### Table of formation energies for crystals of four elements

Listed here are formation energies for 11 crystals of four elements. They were obtained from calculations with Quantum ESPRESSO 7.5 at the PBEsol level. Unlike the other columns, the mean atomic mass is obtained from the formula and not computed.

| crystal | mean atomic mass (u) | formation energy (eV/atom) |
|---|---|---|
| Li2AlGaO4 (Pc) | 22 | -2.4231 |
| Nb2RuWO8 (Pmmm) | 50 | -2.0937 |
| Zr2Ti2VN5 (R3m) | 40 | -1.7516 |
| MgZn2CdO4 (Cm) | 41 | -1.6302 |
| VPb2AsO6 (Amm2) | 64 | -1.6161 |
| Cs2Ga2Br3Cl3 (Fmm2) | 75 | -1.3995 |
| Ca2AlCd2As (P-6) | 68 | -0.5208 |
| Al6Co2Cu3Rh (Cmmm) | 48 | -0.4745 |
| AlGaIn2Sb4 (Pmm2) | 102 | -0.0850 |
| Ga4In2Sb5N (P3m1) | 94 | 0.1192 |
| Cu8Te3SeS4 (Cmm2) | 69 | 0.1283 |

In this table the formation energy is highest for Cu8Te3SeS4 and lowest for Li2AlGaO4, with values of 0.1283 eV/atom and -2.4231 eV/atom. A higher mean atomic mass mostly goes with a higher formation energy in this set. A counterexample is Nb2RuWO8 against MgZn2CdO4: its mean atomic mass is higher (50 u against 41 u), but its formation energy of -2.0937 eV/atom is lower than the -1.6302 eV/atom of MgZn2CdO4. Averaged over the 4 crystals that contain oxygen, the formation energy is -1.9408 eV/atom, against -0.5691 eV/atom for the remaining crystals.